The following table gives calculated values for 6 crystals of space group Pm: the mean nearest-neighbour distance and formation energy, obtained with PBEsol in VASP 6.6.1. Unlike the other columns, the mean atomic mass comes from the formula alone and was not calculated.

```
crystal      mean nearest-neighbour distance (Å)  formation energy (eV/atom)  mean atomic mass (u)
Hf2TiNbSi4                                  2.52                       -0.81                    76
ZrTi2CoSi4                                  2.41                       -0.65                    45
MgCdHg2SeS3                                 2.51                       -0.57                    89
AlGaIn8As10                                 2.58                       -0.21                    88
AlGaIn4Sb6                                  2.73                       -0.08                   107
Si6GeSn                                     2.38                        0.08                    45
```

The mean nearest-neighbour distance ranges from 2.38 Å for Si6GeSn to 2.73 Å for AlGaIn4Sb6. There is a general trend in the table. When the mean atomic mass is higher, the mean nearest-neighbour distance is in most cases larger as well. An exception can be seen in MgCdHg2SeS3 and Hf2TiNbSi4. With a mean atomic mass of 89 u against 76 u, MgCdHg2SeS3 has the higher mean atomic mass, and still its mean nearest-neighbour distance is smaller: 2.51 Å against 2.52 Å for Hf2TiNbSi4.

Not all of these crystals are known to exist outside of calculations, and results of this kind do not decide whether they can be made.